### Sheets that contain tungsten compared by electron affinity, mean nearest-neighbour distance, energy above the bulk and band gap

Using Quantum ESPRESSO 7.5 at the rev-vdW-DF2 level, we computed the electron affinity, mean nearest-neighbour distance, energy above the bulk and band gap of 6 sheets that contain tungsten. The table collects these results.

```
crystal,form,electron affinity (eV),mean nearest-neighbour distance (Å),energy above the bulk (J/m²),band gap (eV)
WMoSe4,single layer,3.92,2.54,0.4,1.50
WS2,3 layers,4.24,2.42,0.4,1.21
WMoS4,2 layers,4.40,2.41,0.4,1.25
WS3,3 layers,4.97,2.22,0.3,0.98
WCl2O2,2 layers,6.08,1.99,0.1,2.03
WO2F2,3 layers,6.38,1.82,0.3,2.57
```

In this set, the crystal first in electron affinity is last in mean nearest-neighbour distance, and so on down the list without exception. Of the crystals in the table, WMoSe4 has the largest mean nearest-neighbour distance, 2.54 Å, and WO2F2 has the smallest, 1.82 Å.